Listed below are the surface energy, electron affinity and mean nearest-neighbour distance of 11 films with (110) faces. None of the values is taken from experiment: each was calculated with PBEsol, with GPAW used for the runs.

| crystal | crystal structure | film | surface energy (J/m²) | electron affinity (eV) | mean nearest-neighbour distance (Å) |
|---|---|---|---|---|---|
| CsKSe(110) | half-Heusler | 14.2 Å | 0.190 | 1.72 | 3.370 |
| PbTe(110) | rock salt | 9.2 Å | 0.321 | 3.94 | 3.032 |
| GaSb(110) | zinc blende | 17.3 Å | 0.563 | 4.09 | 2.639 |
| InCuTe2(110) | I-42d | 4.4 Å | 0.333 | 3.89 | 2.568 |
| CuI(110) | zinc blende | 10.6 Å | 0.162 | 3.11 | 2.541 |
| Na3Li3I2Cl4(110) | P2/m | 10.4 Å | 0.314 | 2.53 | 2.490 |
| AlAs(110) | zinc blende | 10.0 Å | 0.818 | 4.66 | 2.445 |
| SnS2(110) | I-42d | 7.8 Å | 0.599 | 4.91 | 2.341 |
| SnO2(110) | rutile | 6.8 Å | 1.054 | 6.58 | 2.009 |
| AlN(110) | rock salt | 15.7 Å | 3.405 | 3.34 | 1.986 |
| CoSbO4(110) | Imma | 6.3 Å | 1.081 | 5.22 | 1.885 |

Of the crystals listed, SnO2(110) has the largest electron affinity (6.58 eV), while CsKSe(110) has the smallest electron affinity (1.72 eV). On the whole, a larger electron affinity is accompanied by a higher surface energy, though some exceptions occur. An exception to this is found in SnS2(110) and AlN(110). The electron affinity of SnS2(110) is larger (4.91 eV against 3.34 eV), yet its surface energy is lower, at 0.599 J/m² compared with 3.405 J/m².